### Comparison of crystals that contain molybdenum by Fermi velocity and density of states near the Fermi level

We calculated the Fermi velocity and density of states near the Fermi level of 6 crystals that contain molybdenum with WC in ABINIT 10.8.3 and list the results below. Geometries come from a separate, earlier relaxation with PBEsol. Unlike the other columns, the mean atomic mass comes from the formula, not from the calculations.

| crystal | mean atomic mass (u) | mean Fermi velocity (×10⁵ m/s) | DOS within 0.2 eV of the Fermi level (states/eV per atom) |
|---|---|---|---|
| TaRhWMo (F-43m) | 141 | 3.154 | 1.2 |
| TaIrWMo (F-43m) | 163 | 3.662 | 1.0 |
| TaRuWMo (F-43m) | 140 | 3.988 | 0.8 |
| CrMoCN (P3m1) | 43 | 4.192 | 0.5 |
| MoN (rock salt) | 55 | 6.291 | 0.8 |
| MoB2 (P6/mmm) | 39 | 6.463 | 0.5 |

Ordered by mean atomic mass, the crystals fall roughly into the same order of density of states near the Fermi level. Compared with TaRhWMo, TaIrWMo has a higher mean atomic mass (163 u against 141 u) but a lower density of states near the Fermi level (1.0 states/eV per atom against 1.2 states/eV per atom), contrary to the trend. Although the mean atomic mass is almost equal for the two crystals (141 u for TaRhWMo, 140 u for TaRuWMo), they differ clearly in density of states near the Fermi level (1.2 states/eV per atom against 0.8 states/eV per atom). These calculations say nothing about whether each crystal can be made. Some of them exist only on paper.